Computed values for films with (010) faces: band gap and electron affinity

The table lists the band gap and electron affinity of 10 films with (010) faces, calculated with AM05 in SIESTA. The geometry of each crystal was taken from a previous relaxation with PBEsol.

| crystal | crystal structure | film | band gap (eV) | electron affinity (eV) |
|---|---|---|---|---|
| GaInS3(010) | Cc | 10.0 Å | 0.606 | 4.8 |
| TiPdSi2(010) | Pmc2_1 | 4.8 Å | 0.187 | 4.4 |
| CdHg2Te3(010) | Imm2 | 20.7 Å | 0.574 | 4.3 |
| AlGaIn3P5(010) | Cm | 8.1 Å | 1.291 | 3.9 |
| TaNbO5(010) | Cm | 5.8 Å | 2.287 | 3.6 |
| SnPb2TeSe2(010) | Imm2 | 12.4 Å | 0.755 | 3.5 |
| BaAg2SnSe4(010) | I222 | 3.7 Å | 2.044 | 3.4 |
| SiGe(010) | C2/c | 11.8 Å, H-capped | 0.991 | 3.4 |
| TaAlO4(010) | Pbcn | 5.6 Å | 4.390 | 3.0 |
| SrCaCd4Sb4(010) | C2/m | 4.7 Å | 1.480 | 2.9 |

Crystals with a larger band gap tend to have a smaller electron affinity, though not without exception. Compare TaNbO5(010) with SiGe(010): the band gap is larger for TaNbO5(010) (2.287 eV) than for SiGe(010) (0.991 eV), while the electron affinity of TaNbO5(010) (3.6 eV) is larger than that of SiGe(010) (3.4 eV). This is an exception to the tendency. Likewise, the tendency does not hold for AlGaIn3P5(010) and SnPb2TeSe2(010). AlGaIn3P5(010) has the larger band gap of the two (1.291 eV, while SnPb2TeSe2(010) has 0.755 eV), and yet its electron affinity (3.9 eV) is larger than that of SnPb2TeSe2(010) (3.5 eV). No crystal in the table has an electron affinity above that of GaInS3(010), which is 4.8 eV, and none has one below that of SrCaCd4Sb4(010), which is 2.9 eV.